**Results for sheets that contain tellurium: layer spacing, effective hole mass and electron affinity**

This page gives calculated layer spacing, effective hole mass and electron affinity for 10 sheets that contain tellurium. The calculations were done in the unnamed plane-wave code at the r2SCAN+D3(BJ) level.

```
crystal,form,layer spacing (Å),hole mass (mₑ),electron affinity (eV)
InTe,2 layers,8.972,1.90,3.95
As2Te2S,3 layers,9.700,1.04,3.99
GeBiTe3,4 layers,7.293,0.80,4.33
SiBiTe3,3 layers,7.280,0.79,3.89
Bi2Te3,2 layers,10.699,0.56,4.44
GaTeCl,2 layers,7.257,0.33,4.19
InGeTe3,2 layers,7.211,0.30,4.36
YSiTe3,2 layers,7.316,0.27,4.70
ZrHf2Te2S4,2 layers,6.485,0.24,5.07
TiGeTe6,2 layers,6.922,0.16,4.38
```

On the whole, the effective hole mass and the electron affinity move in opposite directions: a larger effective hole mass tends to come with a smaller electron affinity. As2Te2S and SiBiTe3 do not follow this. The effective hole mass of As2Te2S is larger (1.04 mₑ versus 0.79 mₑ), but its electron affinity of 3.99 eV is larger than the 3.89 eV of SiBiTe3. Bi2Te3 and InGeTe3 also go against the trend: the effective hole mass of Bi2Te3 is larger (0.56 mₑ against 0.30 mₑ), yet its electron affinity is larger (4.44 eV against 4.36 eV). The effective hole mass ranges from 0.16 mₑ for TiGeTe6 up to 1.90 mₑ for InTe.